For 9 crystals that contain tungsten, the density of states near the Fermi level, volume per atom and density were calculated with LDA, using VASP. The values are given in the table below. The values of the mean atomic mass follow directly from the chemical formula and are not calculated results.

| crystal | structure | DOS within 0.2 eV of the Fermi level (states/eV per atom) | volume per atom (Å³) | mean atomic mass (u) | density (g/cm³) |
|---|---|---|---|---|---|
| TaWGe | P4/nmm | 0.7 | 15.945 | 145.8 | 15.185 |
| ZrZn6W | P4/mmm | 0.3 | 14.395 | 83.4 | 9.623 |
| TiIrWMo | F-43m | 0.7 | 14.727 | 130.0 | 14.655 |
| TaCo3CuW | R3m | 1.3 | 11.871 | 100.9 | 14.108 |
| TaWMo | Fmm2 | 0.5 | 15.876 | 153.6 | 16.063 |
| Ta2WN3 | P-6 | 0.4 | 10.918 | 98.0 | 14.900 |
| AlCoW | P3_112 | 0.7 | 12.947 | 89.9 | 11.532 |
| TaW3Si5 | Cm | 0.4 | 14.155 | 97.0 | 11.378 |
| WMo2 | CdI2 type | 0.6 | 15.247 | 125.2 | 13.640 |

As a rule, the crystals with the higher mean atomic mass are also those with the larger volume per atom. TaCo3CuW and ZrZn6W run against this tendency. Although TaCo3CuW has the higher mean atomic mass (100.9 u, compared with 83.4 u for ZrZn6W), its volume per atom of 11.871 Å³ is smaller than the 14.395 Å³ of ZrZn6W. The largest volume per atom in the table is found for TaWGe (15.945 Å³), the smallest for Ta2WN3 (10.918 Å³).